## Elastic constant C44 and longitudinal speed of sound across crystals of space group P-4m2 that contain arsenic

The following table gathers the elastic constant C44 and longitudinal speed of sound of 10 crystals of space group P-4m2 that contain arsenic. All values come from calculations with r2SCAN, carried out in GPAW.

```
crystal,C44 (GPa),longitudinal speed of sound (km/s)
Al3CuAs2Te2,43.5,4.957
Al4As3P,59.8,6.472
Ga2SbAs,49.5,4.617
GaInAs2,46.6,4.576
B2AsP,174.8,9.296
B2SbAs,127.9,6.824
Al3CuAs2S2,50.8,6.110
LiGa3As2Se2,28.9,4.415
Ga3CuAs2Se2,48.5,4.779
Al3CuAs2Se2,46.6,5.405
```

In the table, B2AsP has the highest elastic constant C44 and LiGa3As2Se2 the lowest, with values of 174.8 GPa and 28.9 GPa respectively. On the whole, crystals with a higher elastic constant C44 also tend to have a higher longitudinal speed of sound, although the trend is not without exceptions. Ga2SbAs is one case that doesn't fit. Its elastic constant C44 of 49.5 GPa is higher than the 46.6 GPa of Al3CuAs2Se2. Its longitudinal speed of sound of 4.617 km/s is lower than the 5.405 km/s of Al3CuAs2Se2. Along Al3CuAs2S2 50.8 GPa, Al3CuAs2Se2 46.6 GPa, Al3CuAs2Te2 43.5 GPa, where only one element changes and it descends its group, the elastic constant C44 decreases at every step. Splitting the table into the 4 crystals that contain gallium and those that do not, we find mean values of the elastic constant C44 of 43.4 GPa and 83.9 GPa respectively.

Whether all of these crystals can be made is not something calculations of this kind reveal, and some exist only on paper.